Calculated band gap, lattice parameter b, density and lattice parameter a of crystals of space group P1 that contain oxygen

For 8 crystals of space group P1 that contain oxygen, we calculated the band gap, lattice parameter b, density and lattice parameter a with LDA in CP2K, and the results are collected in the table below.

| crystal | band gap (eV) | b (Å) | density (g/cm³) | a (Å) |
|---|---|---|---|---|
| Si3GeN4O2 | 4.920 | 5.2443 | 3.4 | 4.87 |
| SiGe3N4O2 | 3.807 | 5.3604 | 4.3 | 4.99 |
| ScInSiGeO7 | 3.345 | 5.3873 | 4.7 | 4.76 |
| ScTiInSiO7 | 3.435 | 5.3944 | 4.3 | 4.91 |
| ScInSiSnO7 | 2.994 | 5.4350 | 5.0 | 5.02 |
| ZrSi2GeN4O2 | 3.294 | 5.4673 | 3.9 | 5.09 |
| MgZn2CdO4 | 0.778 | 6.5278 | 5.2 | 6.52 |
| Na2ZnSnO4 | 1.548 | 7.0889 | 5.6 | 6.19 |

Among the crystals listed, the largest lattice parameter b is found for Na2ZnSnO4, at 7.0889 Å, while Si3GeN4O2 has the smallest, at 5.2443 Å. Across the table, lattice parameter b and band gap broadly move in opposite directions. Exceptions do occur. ScTiInSiO7 has a larger lattice parameter b than ScInSiGeO7 (5.3944 Å against 5.3873 Å), yet its band gap is larger (3.435 eV against 3.345 eV). Of the crystals in the table, 4 contain germanium. Their mean lattice parameter b is 5.3648 Å, whereas that of the others is 6.1115 Å. As is usual for LDA, the calculated band gaps tend to be smaller than those measured.